Each row of the table is one of 16 tungsten vacancies in crystals that contain carbon, and the columns give the outward shift of the neighbours and defect formation energy. These values were obtained by calculation with MACE-MPA-0 in MACE 0.3.16.

```
crystal	crystal structure	defect	mean outward shift of neighbours (Å)	defect formation energy (eV)
Hf3WC4	R-3m	W vacancy, cell of 31 atoms	0.07	4.510
TaW2Mo2C5	P3m1	W vacancy (site 1 of 2), cell of 39 atoms	0.05	4.503
WC	WC type	W vacancy, −3% biaxial strain in the (0001) plane, cell of 35 atoms	0.04	4.377
Ti3Al2W3C4	P-3m1	W vacancy (3-fold site), cell of 47 atoms	-0.04	3.462
TiTaWC3	Imm2	W vacancy, cell of 29 atoms	0.07	3.335
Hf3W3C5	Cm	W vacancy (site 2 of 2), cell of 32 atoms	0.05	3.292
Ta2NbWC4	P3m1	W vacancy, cell of 31 atoms	0.05	3.073
V3Al2WC2	P3m1	W vacancy, cell of 31 atoms	-0.06	2.832
TaNbW2C4	P3m1	W vacancy (site 1 of 2), cell of 31 atoms	0.04	2.595
Ta2W2CN	P2/m	W vacancy, cell of 23 atoms	0.02	2.272
CrW3C2N2	Fmm2	W vacancy (next to 4 C and 2 N), −2.4% biaxial strain in the (001) plane, cell of 23 atoms	-0.01	2.084
TiAlWC	P-3m1	W vacancy, cell of 31 atoms	-0.10	2.008
Ta2WC3	Cmcm	W vacancy, cell of 23 atoms	0.05	1.773
Cr2W2CN	P4mm	W vacancy (next to 4 C and 1 N), cell of 23 atoms	-0.03	1.769
TiWCS	P-6m2	W vacancy, cell of 31 atoms	-0.02	1.234
Nb2WCN2	Amm2	W vacancy, cell of 29 atoms	0.10	0.281
```

Start by finding the ends of the range. The W vacancy in Nb2WCN2 has the largest outward shift of the neighbours in the table, 0.10 Å, and the W vacancy in TiAlWC has the smallest outward shift of the neighbours, −0.10 Å. For defect formation energy and outward shift of the neighbours, this table shows no clear relation. Splitting the table helps here. Crystals that contain aluminium, 3 in all, average −0.07 Å in outward shift of the neighbours, and the rest average 0.04 Å.

The defects here are neutral, and their energies are for atoms exchanged with the pure elements.